This table holds calculated values, not measured ones: the Young's modulus, Poisson's ratio, transverse speed of sound and lattice parameter c of 6 crystals of space group P-4, obtained with MACE-MPA-0 in MACE.

| crystal | Young's modulus (GPa) | Poisson's ratio | transverse speed of sound (km/s) | c (Å) |
|---|---|---|---|---|
| Ga3In5N8 | 153.02 | 0.3002 | 3.0 | 9.647 |
| AlGa3In4N8 | 163.72 | 0.2943 | 3.2 | 9.501 |
| Na6SbPS8 | 13.34 | 0.3994 | 1.4 | 7.246 |
| Al3Ga3In2N8 | 236.01 | 0.2702 | 4.2 | 9.213 |
| MgGeAsP | 57.30 | 0.3473 | 2.5 | 10.887 |
| MgCdSi2As2P2 | 71.52 | 0.3370 | 2.7 | 10.627 |

If I rank the crystals by Poisson's ratio and then by Young's modulus, the second list is the first one turned around. The highest Young's modulus in the table belongs to Al3Ga3In2N8, at 236.01 GPa, and the lowest to Na6SbPS8, at 13.34 GPa. Of the crystals in the table, 3 contain indium. Their mean Young's modulus is 184.25 GPa, while the others average 47.39 GPa.